## Calculated density and band gap for crystals of space group Pnma

For 8 crystals of space group Pnma the calculated density and band gap are given below. The calculations used PBE and were run in the unnamed plane-wave code. The mean atomic mass is fixed by the formula and is not an output of the calculations.

| crystal | density (g/cm³) | mean atomic mass (u) | band gap (eV) |
|---|---|---|---|
| Al | 2.5 | 27.0 | 0.00 |
| Sb2S3 | 4.3 | 67.9 | 1.33 |
| TaH | 14.6 | 91.0 | 0.00 |
| GaN | 5.1 | 41.9 | 1.61 |
| Si2N | 2.8 | 23.4 | 0.00 |
| Cs2ZnH4 | 3.6 | 47.9 | 3.85 |
| NiSi | 5.9 | 43.4 | 0.00 |
| SiO | 3.1 | 22.0 | 0.33 |

Sorting by mean atomic mass does not bring the band gaps into any recognisable order.